A table of crystals of space group Pmm2 with their formation energy, density and mean nearest-neighbour distance

Below are 9 crystals of space group Pmm2. Their formation energy, density and mean nearest-neighbour distance come from PET-MAD-S 1.6 calculations carried out in UPET 0.3.1. The mean atomic mass is not a result of the calculations. It follows from the formula.

\begin{tabular}{lrrrr}
\hline
crystal & mean atomic mass (u) & formation energy (eV/atom) & density (g/cm³) & mean nearest-neighbour distance (Å) \\
\hline
Si3GeC4 & 26 & -0.17 & 3.962 & 1.8965 \\
MgGa2GeN4 & 37 & -0.64 & 5.213 & 1.8828 \\
Ti3WSi4 & 55 & -0.35 & 6.239 & 2.6215 \\
TiCdSeC & 63 & -0.25 & 5.267 & 2.1860 \\
Al3GaBiSb3 & 91 & -0.18 & 5.005 & 2.6830 \\
CuAgSn2 & 102 & 0.23 & 7.994 & 2.7663 \\
CsLaTeSe & 120 & -1.62 & 3.772 & 3.1000 \\
AuPd3 & 129 & 0.01 & 13.631 & 2.7707 \\
CsBiTeSe & 137 & -0.60 & 4.496 & 3.0413 \\
\hline
\end{tabular}

The mean nearest-neighbour distance and the mean atomic mass tend to rise together: a larger mean nearest-neighbour distance usually means a higher mean atomic mass. For Si3GeC4 and MgGa2GeN4, the mean nearest-neighbour distance is 1.8965 Å and 1.8828 Å, and the mean atomic mass is 26 u and 37 u. Here the crystal with the larger mean nearest-neighbour distance has the lower mean atomic mass, against the tendency. The mean nearest-neighbour distance ranges from 1.8828 Å for MgGa2GeN4 to 3.1000 Å for CsLaTeSe.